Computed change in volume per atom and substitution energy for tantalum-doped crystals

Calculated values of the change in volume per atom and substitution energy for 16 tantalum-doped crystals are summarized below. The calculations used PET-OMat-S as implemented in UPET.

| crystal | crystal structure | defect | change in volume (%) | substitution energy (eV) |
|---|---|---|---|---|
| Zr3Hf | P6_3/mmc | Ta-doped, cell of 24 atoms | -0.8 | 0.7 |
| TiMo3 | Pm-3n | Ta-doped, cell of 32 atoms | 0.6 | 0.0 |
| Zr2Rh3Mo | R-3m | Ta-doped, −1.5% biaxial strain in the (0001) plane, cell of 24 atoms | -0.3 | 0.8 |
| PbSe | rock salt | Ta-doped, cell of 32 atoms | -1.9 | 2.0 |
| TiVSiGe | Pmm2 | Ta-doped, cell of 32 atoms | 0.4 | 0.6 |
| Nb2W | P-3m1 | Ta-doped, +1% biaxial strain in the (0001) plane, cell of 27 atoms | 0.4 | 0.0 |
| NbSiC2 | P6_3mc | Ta-doped, cell of 32 atoms | -0.1 | -0.2 |
| HfNbN2 | P-6m2 | Ta-doped, cell of 36 atoms | -0.4 | 1.4 |
| Zr2HfN3 | I4/mmm | Ta-doped, cell of 30 atoms | -0.6 | 1.8 |
| HfTiSi4 | Amm2 | Ta-doped, cell of 54 atoms | -0.6 | 0.7 |
| ScNbO4 | Pmc2_1 | Ta-doped, cell of 24 atoms | -0.4 | -1.0 |
| ThCr2Si2 | I4/mmm | Ta-doped, cell of 25 atoms | -3.7 | 2.4 |
| NbCr2 | cubic Laves | Ta-doped, cell of 24 atoms | -0.1 | -0.3 |
| Nb3W | Pmmm | Ta-doped, −0.8% biaxial strain in the (100) plane, cell of 32 atoms | 0.0 | 0.0 |
| Zr3GeO8 | I-42m | Ta-doped, cell of 24 atoms | -1.2 | 2.5 |
| ZrZn2 | cubic Laves | Ta-doped, cell of 24 atoms | -1.6 | 0.8 |

Crystals with a higher substitution energy tend to have a smaller change in volume per atom, although the trend is not strict. Compared with Ta-doped ScNbO4, Ta-doped TiVSiGe has a higher substitution energy (0.6 eV versus -1.0 eV) but a change in volume per atom that is larger (0.4 % versus -0.4 %), contrary to the general tendency. The substitution energy ranges from -1.0 eV for Ta-doped ScNbO4 to 2.5 eV for Ta-doped Zr3GeO8. Only neutral defects are considered, and the pure elements serve as the source and sink for the exchanged atoms.